**Computed volume per atom and density of crystals of two elements**

I ran PBEsol+D3(BJ) calculations in the unnamed code for 6 crystals of two elements, and the table gives their volume per atom and density. The mean atomic mass in the table is not a result of the calculations. It follows from the formula of each crystal.

| crystal | structure | mean atomic mass (u) | volume per atom (Å³) | density (g/cm³) |
|---|---|---|---|---|
| MgS | wurtzite | 28 | 21.88 | 2.14 |
| CoO | zinc blende | 37 | 10.18 | 6.11 |
| CoO | rock salt | 37 | 9.61 | 6.47 |
| CaIn | CsCl type | 77 | 25.82 | 4.98 |
| CdSe | wurtzite | 96 | 27.25 | 5.83 |
| HgTe | P3_221 | 164 | 27.89 | 9.77 |

The largest volume per atom in the table belongs to HgTe (27.89 Å³), the smallest to CoO (rock salt) (9.61 Å³). Crystals with a larger volume per atom mostly have a higher mean atomic mass as well. MgS does not follow this: its volume per atom is larger than that of CoO (rock salt) (21.88 Å³ against 9.61 Å³), yet its mean atomic mass is lower (28 u against 37 u).